Values of shear modulus and effective electron mass are given for 7 crystals that contain lead. All were calculated with SCAN in VASP 6.6.1.

```
crystal,structure,shear modulus (GPa),electron mass (mₑ)
PbTe,rock salt,26.83,0.141
Ba2TiPbO6,Fm-3m,92.78,0.359
CsPbCl3,cubic perovskite,11.10,0.271
PbSe,rock salt,29.95,0.141
PbZrO3,cubic perovskite,85.65,0.283
ZrAl2PbO6,P4/mmm,142.14,0.719
Ba2ZrPbO6,P4/mmm,86.46,0.218
```

- A higher shear modulus mostly goes with a larger effective electron mass in this set.
- The tendency does not hold in every case. Compare PbSe and CsPbCl3: the former has the higher shear modulus (29.95 GPa against 11.10 GPa), but its effective electron mass is smaller (0.141 mₑ against 0.271 mₑ).
- Averaged over the 4 crystals that contain oxygen, the shear modulus is 101.76 GPa. Over the others it is 22.63 GPa.